# Crystals of space group R3m: band gaps

For 12 crystals of space group R3m we calculated the band gaps with HSE06 in the unnamed plane-wave code. The values are set out in the following table. Before these calculations, all structures had been relaxed using PBEsol. Mean atomic masses are taken from the formulae rather than from the calculations. It should be borne in mind that some of these crystals exist only on paper, and the calculations do not establish whether all of them can be made.

```
crystal   band gap (eV)  mean atomic mass (u)
Al4GaSb5          1.385                 78.65
ScIn3N4           1.339                 55.68
LuYO2F2           6.859                 55.65
Al4GaAs5          2.028                 55.23
LaYO2F2           6.185                 49.63
MgMnSeS           2.014                 47.57
GaCuO2            0.000                 41.32
Al4GaP5           2.216                 33.25
Al4GaN5           4.128                 24.77
Si3GeO8           6.592                 23.74
ScBN2             3.625                 20.95
Al2CO             0.309                 20.49
```

The mean atomic mass shows no clear dependence on the band gap in these results. The largest band gap belongs to LuYO2F2 (6.859 eV) and the smallest to GaCuO2 (0.000 eV).